Values: elastic constant C13, bulk modulus and product of resistivity and mean free path of 9 crystals that contain platinum, obtained from PBEsol calculations run in the unnamed plane-wave code.

```
crystal,structure,C13 (GPa),bulk modulus (GPa),resistivity × mean free path (×10⁻¹⁶ Ω m²)
Cu2AgPt,I-4m2,160,179,9.42
Al3NiPtRh,P4mm,179,195,12.27
Al2PtMo,P4/mmm,181,194,11.39
Cu2PtRh,I-4m2,196,224,9.52
Pt2RhIr,P3m1,211,308,5.10
NbPtMo2,P4/mmm,225,260,5.45
NbPtRu2,P4/mmm,228,300,7.87
PtRhIr2,P4mm,235,334,4.82
Ta2PtW,P4/mmm,236,264,9.52
```

The product of resistivity and mean free path mostly falls as the bulk modulus rises: a higher bulk modulus tends to come with a smaller product of resistivity and mean free path. The trend fails for Al3NiPtRh against Cu2AgPt. With the higher bulk modulus (195 GPa against 179 GPa), Al3NiPtRh has the larger product of resistivity and mean free path (12.27 ×10⁻¹⁶ Ω m² against 9.42 ×10⁻¹⁶ Ω m²). Al3NiPtRh has the largest product of resistivity and mean free path in the table, 12.27 ×10⁻¹⁶ Ω m², and PtRhIr2 the smallest, 4.82 ×10⁻¹⁶ Ω m².